### Crystals of space group P2_1/m that contain nitrogen: formation energy and band gap

Calculated values of formation energy and band gap are tabulated for 8 crystals of space group P2_1/m that contain nitrogen. The method is PBE and the program CP2K. Unlike the other columns, the mean atomic mass comes directly from the formula. Calculated band gaps from PBE are, as a rule, smaller than measured gaps.

| crystal | formation energy (eV/atom) | mean atomic mass (u) | band gap (eV) |
|---|---|---|---|
| Hf2GeN4 | −1.100 | 69 | 1.46 |
| Zr2HfN3 | −1.805 | 67 | 0.00 |
| HfGe2N4 | −0.454 | 54 | 1.59 |
| HfTi2N3 | −1.771 | 53 | 0.00 |
| Ge2SnN4 | 0.237 | 46 | 0.95 |
| YGa2N3 | −0.599 | 45 | 1.05 |
| SiGeSnN4 | −0.147 | 39 | 1.61 |
| Sc3InN4 | −1.389 | 38 | 0.87 |

Of all the entries, Ge2SnN4 has the highest formation energy, at 0.237 eV/atom. The lowest is that of Zr2HfN3, at −1.805 eV/atom. The band gap and the formation energy tend to rise together. Hf2GeN4 and Ge2SnN4 go against this: Hf2GeN4 has the larger band gap (1.46 eV against 0.95 eV), yet its formation energy is lower (−1.100 eV/atom against 0.237 eV/atom). The 4 crystals that contain germanium have a mean formation energy of −0.366 eV/atom. The others average −1.391 eV/atom.